The table lists the maximum gap near the Fermi level and change in volume per atom of 7 point defects in crystals that contain sulfur, calculated with r2SCAN in the unnamed code.

| crystal | crystal structure | defect | max. gap near the Fermi level (eV) | change in volume (%) |
|---|---|---|---|---|
| KInP2S7 | C2 | Si-doped, cell of 33 atoms | 2.415 | 0.473 |
| AlCuS2 | I-42d | Pb-doped, cell of 32 atoms | 1.719 | 3.522 |
| SnS | Pnma | As-doped, cell of 32 atoms | 0.837 | -0.762 |
| Cu2ZnSnS4 | I-4 | Lu-doped, cell of 32 atoms | 0.642 | 0.633 |
| InAgS2 | I-42d | Pb-doped, cell of 32 atoms | 0.629 | 1.459 |
| BaSn3S4 | Pm | Al-doped, cell of 32 atoms | 0.412 | -1.088 |
| CdS | rock salt | 6.25% Sb | 0.258 | 1.231 |

The change in volume per atom ranges from -1.088 % for Al-doped BaSn3S4 to 3.522 % for Pb-doped AlCuS2. For these crystals, knowing the change in volume per atom says little about the maximum gap near the Fermi level. On average, the change in volume per atom is -0.406 % for the 3 crystals that contain tin and 1.671 % for the rest.